# Computed band gaps of selected crystals that contain gallium

The table lists the band gaps of 11 crystals that contain gallium, calculated with RPBE in Elk. The calculations used crystal structures that had been relaxed with PBE. Mean atomic masses were computed from the formula of each crystal and are not results of the calculations.

\begin{tabular}{lrrr}
\hline
crystal & structure & mean atomic mass (u) & band gap (eV) \\
\hline
GaAlN2 & P-4m2 & 31 & 2.698 \\
YGaN2 & P-4m2 & 47 & 0.479 \\
GaP & zinc blende & 50 & 1.687 \\
GaSbN2 & P-4m2 & 55 & 0.000 \\
Ga4AsP3 & P-43m & 56 & 1.284 \\
Ga2InP3 & P3m1 & 58 & 0.901 \\
Ga4As3P & P-43m & 67 & 0.607 \\
NbGaCo2 & P4/mmm & 70 & 0.000 \\
GaInSbP & P3m1 & 84 & 0.000 \\
AlGa2InSb4 & P-4m2 & 96 & 0.000 \\
GaInTeSe & P4/mmm & 98 & 0.000 \\
\hline
\end{tabular}

A mean band gap of 0.000 eV is found for the 3 crystals that contain antimony, and one of 0.957 eV for the rest. In general, the mean atomic mass is lower where the band gap is larger. Compared with YGaN2, Ga4AsP3 has a larger band gap (1.284 eV against 0.479 eV) and nevertheless a higher mean atomic mass (56 u against 47 u).